Calculated values of defect formation energy and maximum shift of a host atom are reported here for 20 point defects in crystals that contain tellurium. They were obtained with VASP at the rev-vdW-DF2 level.

```
crystal,crystal structure,defect,defect formation energy (eV),max. shift of a host atom (Å)
Mo4TeSe4S3,P3m1,"Mo-on-S antisite (site 1 of 3), cell of 36 atoms",5.0,0.3
WMoTe2Se2,P-6m2,"Mo vacancy, −0.75% biaxial strain in the (0001) plane, cell of 23 atoms",5.0,0.0
HfTe2,CdI2 type,"Hf vacancy, −2.4% biaxial strain in the (0001) plane, cell of 26 atoms",4.0,0.0
Mo4Te5SeS2,Pm,"Te vacancy (site 4 of 5), cell of 23 atoms",2.4,0.1
WMo3Te8,P-6m2,"Te vacancy (site 3 of 4), cell of 35 atoms",2.3,1.8
W2TeSe3,P-3m1,"Te vacancy, cell of 35 atoms",2.0,0.2
VMoTe4,P-6m2,"V vacancy, cell of 23 atoms",2.0,0.0
Sb2TeSe2,R3m,"Sb vacancy (next to 6 Se), cell of 34 atoms",1.9,0.1
In2TeSe,P3m1,"In vacancy (site 3 of 4), cell of 31 atoms",1.8,1.0
TiWMo2Te8,Pmm2,"Te vacancy (next to 1 Mo and 2 Ti), cell of 23 atoms",1.7,0.5
Sb2Te2Se,P-1,"Sb interstitial, cell of 31 atoms",1.7,1.1
Mo2Te3S,P3m1,"S interstitial, cell of 25 atoms",1.6,1.6
TaMoTeSe3,P3m1,"Mo interstitial, cell of 25 atoms",1.2,3.2
SnBiSbTe4,R3m,"Sb-on-Sn antisite, cell of 28 atoms",0.9,0.0
GeSb2Te2Se2,R3m,"Ge-on-Sb antisite (next to 3 Sb and 3 Te), cell of 28 atoms",0.1,0.3
GeBi2Sb2Te7,P3m1,"Bi-on-Sb antisite (site 1 of 2), cell of 36 atoms",-0.2,0.1
Mo2TeS3,P3m1,"Li interstitial, cell of 37 atoms",-0.3,1.5
WMoTe3Se,P3m1,"Mo-on-W antisite, cell of 24 atoms",-0.5,0.0
Ge2Sb2Te5,P-3m1,"O interstitial, cell of 37 atoms",-0.9,0.7
ScGe2SbTe5,P3m1,"Sc-on-Sb antisite, cell of 36 atoms",-2.5,0.3
```

The defect formation energy and the maximum shift of a host atom do not appear to be correlated in any obvious way for these crystals. Defect energies are reported for neutral defects, with atoms exchanged with the pure elements.